Computed volume per atom, formation energy and density of crystals that contain molybdenum

This table covers 12 crystals that contain molybdenum. The volume per atom, formation energy and density shown for each were calculated with PET-OMAD-S, with UPET 0.3.1 as the code.

```
crystal,structure,volume per atom (Å³),formation energy (eV/atom),density (g/cm³)
TiAl4Mo,C2/m,15.1,-0.32,4.612
Ti2TaNbMo2Si12,C2,13.8,-0.62,6.016
Ti2WMoSi8,C222,13.5,-0.58,6.151
ZrTiMo2Si4,Pm,14.7,-0.63,6.250
TiAlMo2,P4/mmm,15.3,-0.07,7.230
MoSiAs,P4/nmm,15.1,-0.37,7.305
HfMo2CN2,P3m1,10.5,-0.63,10.795
NbWMo2,Cmmm,15.9,-0.04,12.224
PtIrMo6,Pm-3,15.1,-0.10,13.205
WMo2,Fmmm,15.5,0.00,13.447
WMo,P3m1,16.0,0.43,14.557
WMo,CsCl type,15.5,-0.01,14.986
```

Crystals with a higher formation energy tend to have a larger volume per atom as well, though not in every case. For Ti2WMoSi8 against ZrTiMo2Si4 it works the other way: the higher formation energy belongs to Ti2WMoSi8 (-0.58 eV/atom against -0.63 eV/atom), but the volume per atom of Ti2WMoSi8 is smaller (13.5 Å³ against 14.7 Å³).

These results do not tell us which of the crystals can be made. Some of them exist only on paper.